The following table summarises transverse speed of sound and Poisson's ratio for 12 crystals of space group Pm-3m. The values were computed in Quantum ESPRESSO at the PBE level.

| crystal | transverse speed of sound (km/s) | Poisson's ratio |
|---|---|---|
| CdPb3F8 | 1.72 | 0.365 |
| Cd3PbF8 | 1.82 | 0.383 |
| Sn3PbTe4 | 2.00 | 0.232 |
| K4IF3 | 2.03 | 0.257 |
| CsK3F4 | 2.13 | 0.279 |
| Li4Br3Cl | 2.32 | 0.241 |
| Ba3CdO4 | 2.36 | 0.290 |
| YGa3N4 | 3.93 | 0.252 |
| Ga3InN4 | 3.94 | 0.236 |
| Hf3NbC4 | 4.14 | 0.193 |
| Mg3CdO4 | 4.19 | 0.256 |
| ScAl3N4 | 6.74 | 0.184 |

- The Poisson's ratio and the transverse speed of sound tend to move in opposite directions, a higher Poisson's ratio usually being accompanied by a lower transverse speed of sound.
- An exception is seen for Ba3CdO4 and Sn3PbTe4: Ba3CdO4 has the higher Poisson's ratio of the two (0.290 against 0.232), yet its transverse speed of sound is higher (2.36 km/s against 2.00 km/s).
- For ScAl3N4, a transverse speed of sound of 6.74 km/s is obtained, the highest in the table. The lowest, 1.72 km/s, is obtained for CdPb3F8.